### Overview of mean nearest-neighbour distance and formation energy for crystals that contain vanadium

You'll find 16 crystals that contain vanadium listed below together with their mean nearest-neighbour distance and formation energy, each calculated with SCAN using VASP 6.6.1.

| crystal | mean nearest-neighbour distance (Å) | formation energy (eV/atom) |
|---|---|---|
| VCuO3 (R-3) | 1.829 | -1.96 |
| NbVCN (P3m1) | 2.111 | -0.85 |
| CsVMo2O8 (P-3m1) | 1.902 | -2.37 |
| TaV2N3 (R32) | 2.097 | -1.33 |
| TiVN (P4/nmm) | 1.991 | -1.38 |
| V2Co (antifluorite) | 2.377 | 0.38 |
| VS (NiAs type) | 2.375 | -0.98 |
| TiVC (P4/nmm) | 2.025 | -0.65 |
| Ta2Nb3VN6 (P3) | 2.062 | -1.30 |
| VWN2 (Pmm2) | 2.111 | -0.81 |
| VMoC2 (R-3m) | 2.106 | -0.20 |
| LiVO3 (R-3) | 1.795 | -2.57 |
| Nb5VN6 (P-6) | 2.067 | -1.31 |
| TiVAs (P4/nmm) | 2.527 | -0.49 |
| NbV (CsCl type) | 2.721 | 0.05 |
| V2N (rutile) | 1.959 | -1.02 |

On the whole, crystals with a higher formation energy also have a larger mean nearest-neighbour distance, though not without exceptions. The trend breaks down for TiVC and TaV2N3. Although TiVC has the higher formation energy of the two (-0.65 eV/atom and -1.33 eV/atom), its mean nearest-neighbour distance is smaller than that of TaV2N3 (2.025 Å and 2.097 Å). The formation energy is highest for V2Co, at 0.38 eV/atom, and lowest for LiVO3, at -2.57 eV/atom.